The table below lists volume per atom, minimum direct gap and formation energy for 16 crystals that contain lithium, calculated with r2SCAN in GPAW. The mean atomic mass is not a calculated result. It follows directly from the formula.

```
crystal,structure,volume per atom (Å³),minimum direct gap (eV),mean atomic mass (u),formation energy (eV/atom)
Li2HCl,R-3m,13.206,4.6,12.58,-1.1651
LiZnP,half-Heusler,15.469,2.2,34.43,-0.6525
Li2S,antifluorite,15.545,4.9,15.31,-1.5122
LiAlGe,half-Heusler,17.884,1.9,35.52,-0.3464
Li2GeS3,Cmc2_1,20.590,3.0,30.45,-1.0451
Li2CdSiS4,I-42m,20.594,3.3,35.33,-1.1390
Li2ZnSnS4,Pc,21.465,2.8,40.78,-1.0740
LiBr,CsCl type,21.823,4.5,43.42,-1.5435
Li2Ga2TeS3,C2,22.340,3.0,47.14,-1.0657
LiAsSe2,Cc,22.664,1.0,59.95,-0.6403
Li2BrCl,P3m1,22.939,5.8,32.31,-1.9411
LiAlSe2,R3m,23.209,1.3,47.97,-1.1274
Na2LiScCl6,Fm-3m,24.123,4.2,31.06,-2.1290
Li2IBr,P4/mmm,24.296,5.3,55.17,-1.6390
Na2Li2TeSe,R3m,25.181,2.7,44.41,-1.1845
LiAl2AgTe4,I-4,30.383,2.4,84.90,-0.6494
```

Volume per atom ranges from 13.206 Å³ for Li2HCl to 30.383 Å³ for LiAl2AgTe4. As a rule, mean atomic mass and volume per atom go up together here: a higher mean atomic mass mostly comes with a larger volume per atom. Li2ZnSnS4 goes against this: its mean atomic mass is higher than that of Na2LiScCl6 (40.78 u against 31.06 u), yet its volume per atom is smaller (21.465 Å³ against 24.123 Å³). A further exception is LiAsSe2 against Na2Li2TeSe. LiAsSe2 has 59.95 u for mean atomic mass and Na2Li2TeSe has 44.41 u, so LiAsSe2 has the higher mean atomic mass, while the volume per atom of LiAsSe2 (22.664 Å³) is smaller than that of Na2Li2TeSe (25.181 Å³). Mean volume per atom: 25.968 Å³ for the 3 crystals that contain tellurium, 20.293 Å³ for the remaining ones.